**Worked example: band gaps of crystals of space group P3m1 that contain selenium**

Here are 11 crystals of space group P3m1 that contain selenium together with their band gaps. These values are calculated, not measured: the method is PBEsol, and the program is ABINIT. Keep in mind that the geometries come from an earlier relaxation with PBE. The mean atomic mass is not a result of the calculations. It follows directly from the chemical formula.

| crystal | mean atomic mass (u) | band gap (eV) |
|---|---|---|
| Mg2SeS | 39.91 | 2.62 |
| Mg3Te2Se | 67.85 | 1.72 |
| Cd2SeS | 83.96 | 0.54 |
| ZnCd2SeS2 | 72.22 | 0.48 |
| Zn3Te2Se | 88.39 | 0.46 |
| Zn2TeSe | 84.33 | 0.38 |
| CoPd3Te2Se2 | 98.92 | 0.00 |
| Cd2HgSeS2 | 94.75 | 0.00 |
| CdHg2Se3 | 125.08 | 0.00 |
| Hg6TeSe2S3 | 132.11 | 0.00 |
| Na2Li2TeSe3 | 53.05 | 0.00 |

As a rule, a higher mean atomic mass tends to come with a smaller band gap in this table, though not in every case. A departure from this is found for Zn3Te2Se and Na2Li2TeSe3. Although the mean atomic mass of Zn3Te2Se is higher (88.39 u versus 53.05 u), its band gap is larger (0.46 eV versus 0.00 eV). Splitting the table helps here. The 3 crystals that contain mercury average 0.00 eV in band gap, while the rest average 0.78 eV.

Band gaps calculated with PBEsol are usually smaller than measured ones. Some of the crystals in this list exist only on paper. Calculations of this kind do not settle whether all of them can be made.